We used MACE with MACE-MPA-0 to calculate the formation energy, volume per atom and maximum zone-centre phonon frequency without LO shift of 11 crystals that contain arsenic, and the table summarizes what came out.

| crystal | structure | formation energy (eV/atom) | volume per atom (Å³) | max. phonon at Γ, no LO shift (cm⁻¹) |
|---|---|---|---|---|
| TaCd2SbAs4 | Pmm2 | 0.041 | 28.72 | 211.6 |
| Mg3Cu3As4 | P-43m | -0.178 | 20.27 | 259.1 |
| CaZnAsI | Pmm2 | -0.790 | 34.86 | 270.1 |
| GaSbAsP | R3m | -0.027 | 28.10 | 298.6 |
| YAlAs2 | P3m1 | -0.628 | 28.53 | 317.4 |
| Ga5As4P | I-4m2 | -0.363 | 23.06 | 335.4 |
| Al4GaAsP4 | Cm | -0.567 | 21.23 | 424.7 |
| Y4BiAsO4 | C2/m | -2.752 | 19.54 | 528.4 |
| NaHgAs3O6 | R3 | -1.214 | 18.98 | 772.4 |
| Li2TaAsO6 | R3 | -2.228 | 9.96 | 825.2 |
| B6As3P2N | P3m1 | -0.035 | 12.09 | 831.6 |

There is a general tendency for the maximum zone-centre phonon frequency without LO shift to be lower where the volume per atom is larger. A counterexample is YAlAs2, whose volume per atom (28.53 Å³) is larger than that of Mg3Cu3As4 (20.27 Å³) but whose maximum zone-centre phonon frequency without LO shift (317.4 cm⁻¹) is higher than the value for Mg3Cu3As4 (259.1 cm⁻¹). The highest maximum zone-centre phonon frequency without LO shift in the table belongs to B6As3P2N, at 831.6 cm⁻¹, while TaCd2SbAs4 has the lowest, at 211.6 cm⁻¹.